### Crystals of space group Amm2: calculated formation energy, mean nearest-neighbour distance and minimum optical phonon frequency

For 15 crystals of space group Amm2 I computed formation energy, mean nearest-neighbour distance and minimum optical phonon frequency at the MACE-MPA-0 level in MACE. The table gives the values.

```
crystal      formation energy (eV/atom)  mean nearest-neighbour distance (Å)  min. optical phonon at Γ (cm⁻¹)
NbWSi3Ge                         −0.339                                2.640                              136
HfTiSi4                          −0.572                                2.533                              131
Li4Fe4As3P                       −0.500                                2.405                               81
Ba3ZrHfSnO9                      −3.083                                2.268                               76
Ti2VMn2Zn3                       −0.080                                2.574                               68
ScPt2W                           −0.567                                2.681                               51
Co2Cu3AgSn2                       0.117                                2.619                               40
ScTaPb2O6                        −2.510                                2.064                               39
Ag3Au3Sn2                        −0.059                                2.953                               31
CaHf2PbO6                        −3.102                                2.134                              −30
ScPb2BiO6                        −1.745                                2.159                              −46
Ba3SrHf2O8                       −3.297                                2.255                              −79
SrCaHf2O6                        −3.482                                2.127                              −81
BaCaCu2O4                        −1.771                                2.056                             −137
BaCu2PbO4                        −1.315                                2.066                             −145
```

I find the largest mean nearest-neighbour distance for Ag3Au3Sn2 (2.953 Å) and the smallest for BaCaCu2O4 (2.056 Å). Sorting by mean nearest-neighbour distance shows a tendency: the crystals with a larger mean nearest-neighbour distance mostly have a higher formation energy. An exception is Ba3ZrHfSnO9: its mean nearest-neighbour distance (2.268 Å) is larger than that of BaCu2PbO4 (2.066 Å), yet its formation energy (−3.083 eV/atom) is lower than that of BaCu2PbO4 (−1.315 eV/atom). Likewise, Ba3SrHf2O8 does not follow the tendency when compared with BaCaCu2O4. With 2.255 Å it has the larger mean nearest-neighbour distance (against 2.056 Å for BaCaCu2O4), while its formation energy is lower than that of BaCaCu2O4, at −3.297 eV/atom versus −1.771 eV/atom. I obtain almost equal mean nearest-neighbour distances for ScPb2BiO6 and SrCaHf2O6, 2.159 Å and 2.127 Å, yet a formation energy of −1.745 eV/atom for ScPb2BiO6 and −3.482 eV/atom for SrCaHf2O6. Any frequency below zero in the following table stands for an imaginary phonon mode. When I find one, I conclude that the structure is not stable in this form.